We calculated the density, formation energy and mean nearest-neighbour distance of 10 crystals of three elements. The method was SevenNet-l3i5, and the runs were done in SevenNet 0.13.0. The mean atomic mass is given by the composition. The calculations do not produce it.

| crystal | structure | mean atomic mass (u) | density (g/cm³) | formation energy (eV/atom) | mean nearest-neighbour distance (Å) |
|---|---|---|---|---|---|
| Mg3ZnS4 | P-6m2 | 33 | 2.66 | -1.20 | 2.4541 |
| Sc3GaN4 | P-6m2 | 33 | 4.15 | -1.40 | 2.1141 |
| Al5GaSb6 | Pm | 78 | 4.29 | -0.17 | 2.6923 |
| Fe2SiP | Pmc2_1 | 43 | 6.17 | -0.55 | 2.2702 |
| Co5Si3Ge2 | P4/mmm | 52 | 7.60 | -0.33 | 2.4224 |
| Co4NiGe10 | I4/mmm | 68 | 7.61 | -0.19 | 2.4254 |
| Fe2CoNi | P2/m | 57 | 8.42 | -0.07 | 2.5064 |
| HfCdO3 | Cm | 68 | 8.76 | -2.43 | 2.1080 |
| Cu3AuSn4 | P2/m | 108 | 8.77 | -0.05 | 2.6607 |
| CoNiCu2 | Pmm2 | 61 | 8.94 | 0.04 | 2.4863 |

In the table, Al5GaSb6 has the largest mean nearest-neighbour distance. That value is 2.6923 Å. At the other end sits HfCdO3, with 2.1080 Å. Now compare the formation energy with the mean nearest-neighbour distance. Crystals whose formation energy is higher mostly have a larger mean nearest-neighbour distance too. This is a tendency, not a strict rule. Compare CoNiCu2 with Al5GaSb6. The formation energy is 0.04 eV/atom for CoNiCu2 and -0.17 eV/atom for Al5GaSb6. The mean nearest-neighbour distance is 2.4863 Å for CoNiCu2 and 2.6923 Å for Al5GaSb6. So here the trend breaks, since the mean nearest-neighbour distance of CoNiCu2 is smaller.